Results for single layers: minimum direct gap and mean nearest-neighbour distance

The minimum direct gap and mean nearest-neighbour distance of 12 single layers were obtained from PBE+D3(BJ) calculations performed with GPAW and are collected in the table.

| crystal | minimum direct gap (eV) | mean nearest-neighbour distance (Å) |
|---|---|---|
| GaN | 2.40 | 1.8849 |
| PtO2 | 2.14 | 2.0438 |
| BiTeI | 1.97 | 3.1159 |
| Pt2SnSe6 | 1.31 | 2.5383 |
| ZrSn3S8 | 1.27 | 2.5687 |
| PtTe2 | 1.18 | 2.6861 |
| TiSn2S6 | 0.94 | 2.5035 |
| InSb3Te3Se3 | 0.83 | 2.8396 |
| InSb3Te5Se | 0.82 | 2.9427 |
| AgBiAsCl | 0.75 | 2.6762 |
| As4P3I3 | 0.37 | 2.5504 |
| SiPbAs2 | 0.30 | 2.4597 |

The minimum direct gap ranges from 0.30 eV for SiPbAs2 to 2.40 eV for GaN. Within this table, the mean nearest-neighbour distance shows no recognisable trend with the minimum direct gap. For the 3 entries that contain arsenic, the minimum direct gap averages 0.47 eV. The remaining entries average 1.43 eV.